Below are change in volume per atom and distance to the site's neighbours of 12 point defects in crystals that contain aluminium, calculated with GFN1-xTB using tblite.

```json
[
  {"crystal": "Al2GaAs2P", "crystal structure": "I-4m2", "defect": "10% Se", "change in volume (%)": 2.7, "mean distance to neighbours (Å)": 2.548},
  {"crystal": "AlGa2As2P", "crystal structure": "Imm2", "defect": "10% Pb, −1% biaxial strain in the (010) plane", "change in volume (%)": 2.2, "mean distance to neighbours (Å)": 2.750},
  {"crystal": "Al2GaBAs4", "crystal structure": "Pm", "defect": "Ge-doped, cell of 32 atoms", "change in volume (%)": 3.4, "mean distance to neighbours (Å)": 2.608},
  {"crystal": "AlInP2", "crystal structure": "P-4m2", "defect": "25% Pb", "change in volume (%)": 2.9, "mean distance to neighbours (Å)": 2.682},
  {"crystal": "GaAlP2", "crystal structure": "Pmn2_1", "defect": "12.5% Cd, +1.5% biaxial strain in the (001) plane", "change in volume (%)": 1.1, "mean distance to neighbours (Å)": 2.647},
  {"crystal": "Al4As3P", "crystal structure": "Amm2", "defect": "Sn-doped, cell of 32 atoms", "change in volume (%)": 1.8, "mean distance to neighbours (Å)": 2.540},
  {"crystal": "AlAs", "crystal structure": "zinc blende", "defect": "C-doped, cell of 32 atoms", "change in volume (%)": -3.3, "mean distance to neighbours (Å)": 2.035},
  {"crystal": "AlGa2As3", "crystal structure": "Cm", "defect": "25% Zn, −1.6% biaxial strain in the (10-10) plane", "change in volume (%)": 0.2, "mean distance to neighbours (Å)": 2.526},
  {"crystal": "AlGaIn2P4", "crystal structure": "Cm", "defect": "25% Si, −2% biaxial strain in the (001) plane", "change in volume (%)": -1.1, "mean distance to neighbours (Å)": 2.263},
  {"crystal": "Al5AsP4", "crystal structure": "I-4", "defect": "Te-doped, cell of 40 atoms", "change in volume (%)": 3.0, "mean distance to neighbours (Å)": 2.655},
  {"crystal": "AlP", "crystal structure": "wurtzite", "defect": "Te-doped, cell of 36 atoms", "change in volume (%)": 2.9, "mean distance to neighbours (Å)": 2.657},
  {"crystal": "AlGa2InAs4", "crystal structure": "R3m", "defect": "Sb-doped, cell of 32 atoms", "change in volume (%)": 1.0, "mean distance to neighbours (Å)": 2.620}
]
```

The distance to the site's neighbours ranges from 2.035 Å for C-doped AlAs to 2.750 Å for AlGa2As2P with 10% Pb. Crystals with a larger change in volume per atom mostly have a larger distance to the site's neighbours too. Compare Ge-doped Al2GaBAs4 and AlGa2As2P with 10% Pb: the change in volume per atom of Ge-doped Al2GaBAs4 is larger (3.4 % against 2.2 %), while its distance to the site's neighbours is smaller (2.608 Å against 2.750 Å).